The table below lists the volume per atom, density and formation energy of 9 crystals of space group C2/m that contain bromine, all calculated with PBEsol in GPAW.

```
crystal      volume per atom (Å³)  density (g/cm³)  formation energy (eV/atom)
RbK5Br6                      35.8            2.943                     -1.8641
Li4BrCl3                     17.3            2.575                     -1.8284
Cs3I2Br                      43.5            4.663                     -1.7761
Na3Li3CdBr8                  24.7            3.773                     -1.5324
MnH4Br2O2                    14.5            3.192                     -1.0030
RbAuBr3                      32.4            5.351                     -0.9770
Bi4PBrO4                     18.6            9.037                     -0.9455
In2IBr                       32.3            5.601                     -0.6575
BaFe2P2Br2                   21.8            5.134                     -0.5487
```

There is a general tendency for the density to be higher where the formation energy is higher, with some exceptions. One pair that goes against the trend is MnH4Br2O2 and Cs3I2Br. The formation energy is -1.0030 eV/atom for MnH4Br2O2 and -1.7761 eV/atom for Cs3I2Br, while the density is 3.192 g/cm³ and 4.663 g/cm³, so the density of MnH4Br2O2 is lower despite its higher formation energy. A further case that does not fit is BaFe2P2Br2 compared with Bi4PBrO4: even with the higher formation energy of the two, -0.5487 eV/atom against -0.9455 eV/atom, BaFe2P2Br2 shows a lower density of 5.134 g/cm³, while Bi4PBrO4 sits at 9.037 g/cm³. Looking at the density, the extremes are Bi4PBrO4 at 9.037 g/cm³ and Li4BrCl3 at 2.575 g/cm³.